Calculated defect formation energy and density of states near the Fermi level for 16 silicon interstitials are given in the table. The calculations used PBEsol as implemented in VASP.

```
crystal   crystal structure                                                                       defect  defect formation energy (eV)  DOS within 0.4 eV of the Fermi level (states/eV per atom)
PtSi                   Pnma                                            Si interstitial, cell of 33 atoms                          6.23                                                      0.314
ZrSi                   Pnma                                            Si interstitial, cell of 33 atoms                          4.01                                                      0.356
CoNiSi4                C2/m                                            Si interstitial, cell of 37 atoms                          3.77                                                      0.203
LaPt2Si2             I4/mmm                                            Si interstitial, cell of 26 atoms                          3.20                                                      0.541
CoSi2                  R-3m  Si interstitial, −2.25% biaxial strain in the (111) plane, cell of 25 atoms                          2.54                                                      0.218
CaSi2                  R-3m                                            Si interstitial, cell of 25 atoms                          2.51                                                      0.261
LaRhSi3                I4mm                                            Si interstitial, cell of 26 atoms                          2.49                                                      0.356
Si3Sn2C                P3m1                                            Si interstitial, cell of 25 atoms                          2.24                                                      0.257
SiGe2Sn                P3m1                                            Si interstitial, cell of 37 atoms                          2.15                                                      0.208
Zr2SiC               Pmc2_1                                            Si interstitial, cell of 33 atoms                          2.04                                                      0.382
MoSi4C5                P3m1                                            Si interstitial, cell of 41 atoms                          1.59                                                      0.216
AgIrSi2              Pmn2_1                                            Si interstitial, cell of 33 atoms                          1.32                                                      0.295
Li15Si4               I-43d                                            Si interstitial, cell of 39 atoms                          1.16                                                      0.160
WSiC2                P6_3mc                                            Si interstitial, cell of 33 atoms                          1.02                                                      0.354
Si3GeC2                P3m1                                            Si interstitial, cell of 25 atoms                          0.81                                                      0.198
Y3Si2I                P-3m1                                            Si interstitial, cell of 25 atoms                          0.10                                                      0.351
```

I see no clear relation between the density of states near the Fermi level and the defect formation energy in this table. All defects considered are neutral. Their energies are given for atoms exchanged with the pure elements.